Table of mean nearest-neighbour distance and minimum direct gap: films with (010) faces that contain nitrogen

Using VASP 6.6.1, the mean nearest-neighbour distance and minimum direct gap of 8 films with (010) faces that contain nitrogen were calculated with PBEsol. The results are set out in the table below.

| crystal | crystal structure | film | mean nearest-neighbour distance (Å) | minimum direct gap (eV) |
|---|---|---|---|---|
| GaInN2(010) | Pmc2_1 | 11.7 Å | 1.979 | 0.5 |
| AlGa2B3N6(010) | Cm | 4.3 Å | 1.581 | 0.6 |
| ScAlN2(010) | C2/m | 7.6 Å | 2.015 | 0.8 |
| Sc4InN5(010) | Immm | 4.5 Å | 2.153 | 1.0 |
| ScAlIn2N4(010) | – | 9 Å, Al at the surface | 2.163 | 1.1 |
| Al3InN4(010) | Cm | 8.0 Å | 1.880 | 1.6 |
| Al2AsN(010) | Cm | 3.6 Å | 1.954 | 2.3 |
| Sr2CN2Cl2(010) | C2/m | 10.6 Å | 2.080 | 3.3 |

In this table, mean nearest-neighbour distance and minimum direct gap show no clear relation to each other. No crystal in the table exceeds ScAlIn2N4(010) in mean nearest-neighbour distance, which reaches 2.163 Å there, and none falls below AlGa2B3N6(010), at 1.581 Å.